**Crystals of space group Pmm2 and their calculated maximum zone-centre phonon frequency without LO shift and formation energy**

For this part of the work we calculated the maximum zone-centre phonon frequency without LO shift and formation energy of 6 crystals of space group Pmm2, using PBE as implemented in Quantum ESPRESSO 7.5, and the results are collected in the table below. We list the mean atomic mass only for reference, since it follows from the chemical formula and not from the calculations.

| crystal | max. phonon at Γ, no LO shift (cm⁻¹) | formation energy (eV/atom) | mean atomic mass (u) |
|---|---|---|---|
| BaPbAsI | 162.5 | -0.738 | 136.59 |
| SrPbPI | 258.9 | -0.696 | 113.17 |
| CaPbPI | 272.4 | -0.681 | 101.29 |
| MgMnSeS | 312.6 | -0.909 | 47.57 |
| CaMgAsBr | 333.9 | -1.069 | 54.80 |
| Ba2SrTi3O9 | 711.8 | -3.114 | 43.32 |

On the whole, crystals with a higher maximum zone-centre phonon frequency without LO shift tend to have a lower formation energy, although the trend is not without exceptions. Against this trend, CaPbPI combines a higher maximum zone-centre phonon frequency without LO shift than BaPbAsI (272.4 cm⁻¹ versus 162.5 cm⁻¹) with a formation energy that is higher (-0.681 eV/atom versus -0.738 eV/atom). The mean formation energy of the 3 crystals that contain lead is -0.705 eV/atom. The crystals that remain have a mean formation energy of -1.697 eV/atom. Among these crystals, CaPbPI has the highest formation energy, at -0.681 eV/atom, while Ba2SrTi3O9 has the lowest, at -3.114 eV/atom.